The table lists the maximum atomic spin moments of 13 crystals of space group Fm-3m, calculated with AM05 in VASP. All structures had been relaxed with PBEsol before these calculations. The column of mean atomic mass derives from composition alone.

| crystal | max. spin moment of an atom (μB) | mean atomic mass (u) |
|---|---|---|
| Ba2NiMoSe6 | 0.52 | 90.3 |
| Ni7Au | 0.67 | 76.0 |
| K3MoBr6 | 2.39 | 69.3 |
| Ni7Pd | 0.71 | 64.7 |
| Ni7Ru | 0.75 | 64.0 |
| Ni7Cu | 0.59 | 59.3 |
| Fe7Co | 0.00 | 56.2 |
| Fe2SnPbO6 | 2.71 | 53.4 |
| Ba2NiMoO6 | 1.54 | 52.5 |
| K3MoCl6 | 2.37 | 42.6 |
| K3CoF6 | 3.10 | 29.0 |
| K3FeF6 | 4.15 | 28.7 |
| K3CrF6 | 2.83 | 28.3 |

Where the maximum atomic spin moment is larger, the mean atomic mass is mostly lower. The trend does not hold for K3MoBr6 against Fe7Co. Although K3MoBr6 has a larger maximum atomic spin moment, 2.39 μB compared with 0.00 μB, its mean atomic mass of 69.3 u is higher than the 56.2 u of Fe7Co. At the two ends of the range in maximum atomic spin moment stand K3FeF6, with 4.15 μB, and Fe7Co, with 0.00 μB.